The table lists lattice parameter a and band gap for 11 crystals of space group I4_1/amd, calculated with rev-vdW-DF2 in CP2K.

| crystal | a (Å) | band gap (eV) |
|---|---|---|
| ZrHfN2 | 4.544 | 0.0 |
| TiAl | 3.846 | 0.0 |
| AlAg | 4.049 | 0.0 |
| NbAl | 3.940 | 0.0 |
| Si | 4.815 | 0.0 |
| LiTlO2 | 4.650 | 0.3 |
| SnO2 | 4.062 | 1.0 |
| LiGaO2 | 4.101 | 3.0 |
| ZrO2 | 4.022 | 3.8 |
| LiScO2 | 4.202 | 3.9 |
| HfO2 | 3.968 | 4.4 |

Lattice parameter a and band gap do not follow each other in any evident way here. Mean lattice parameter a: 3.945 Å for the 3 crystals that contain aluminium, 4.296 Å for the remaining crystals. A close match in lattice parameter a between AlAg and ZrO2 (4.049 Å, 4.022 Å) is accompanied by a clear difference in band gap (0.0 eV, 3.8 eV). Of all entries, Si has the largest lattice parameter a, 4.815 Å, and TiAl the smallest, 3.846 Å.